**Band gaps: values for crystals that contain hydrogen**

The following entries cover 11 crystals that contain hydrogen. Their band gaps are calculated values, obtained with HSE06@PBE in GPAW 26.7.0. The calculations start from structures relaxed beforehand with PBE+D3(BJ). The mean atomic mass requires no calculation beyond the formula itself.

| crystal | structure | band gap (eV) | mean atomic mass (u) |
|---|---|---|---|
| H2O | P4_2nm | 7.3 | 6 |
| PH4F | P6_3mc | 6.3 | 9 |
| AsP3H16F4 | Cm | 6.2 | 11 |
| AlH3O3 | P2_1/c | 7.5 | 11 |
| As3PH16F4 | Cm | 6.0 | 14 |
| MgZnH4O4 | P2/m | 5.1 | 16 |
| Na5PH2 | P4/mmm | 1.1 | 18 |
| CaCdH4O4 | P2/m | 4.3 | 22 |
| InH3O3 | P2_1/c | 4.6 | 24 |
| HgH4C4N2Cl2 | C2/m | 3.8 | 27 |
| InAgH4O4 | P2/m | 2.1 | 29 |

No crystal in the table exceeds the band gap of AlH3O3, which is 7.5 eV, and none falls below that of Na5PH2, which is 1.1 eV. Crystals with a higher mean atomic mass tend to have a smaller band gap, although the relation is not strict. Compared with Na5PH2, InH3O3 has the higher mean atomic mass (24 u against 18 u) and yet the larger band gap (4.6 eV against 1.1 eV).